For 11 crystals that contain aluminium we now have mean nearest-neighbour distance and minimum direct gap, calculated at the PW91 level in VASP. They are all in the table.

| crystal | structure | mean nearest-neighbour distance (Å) | minimum direct gap (eV) |
|---|---|---|---|
| AlGa2As3 | I-4m2 | 2.483 | 0.6 |
| AlB2As3 | I-4m2 | 2.184 | 0.7 |
| AlIn2N3 | Cmc2_1 | 1.997 | 0.9 |
| InAlN2 | P-4m2 | 1.991 | 1.0 |
| Al2GaInN4 | P-42m | 1.959 | 1.8 |
| ScAl3N4 | Pm-3m | 2.109 | 2.1 |
| ScAl2InN4 | P-42m | 1.982 | 2.5 |
| ScAlGa2N4 | Pm | 1.947 | 2.6 |
| AlN | P6_3/mmc | 1.912 | 3.3 |
| AlB2N3 | I-4m2 | 1.654 | 3.6 |
| ScAlO3 | R-3c | 1.928 | 3.9 |

There is a general tendency for a larger minimum direct gap to come with a smaller mean nearest-neighbour distance. Not every pair follows it. For ScAl3N4 the minimum direct gap is 2.1 eV and for InAlN2 it is 1.0 eV, but the mean nearest-neighbour distance of ScAl3N4 (2.109 Å) is larger than that of InAlN2 (1.991 Å).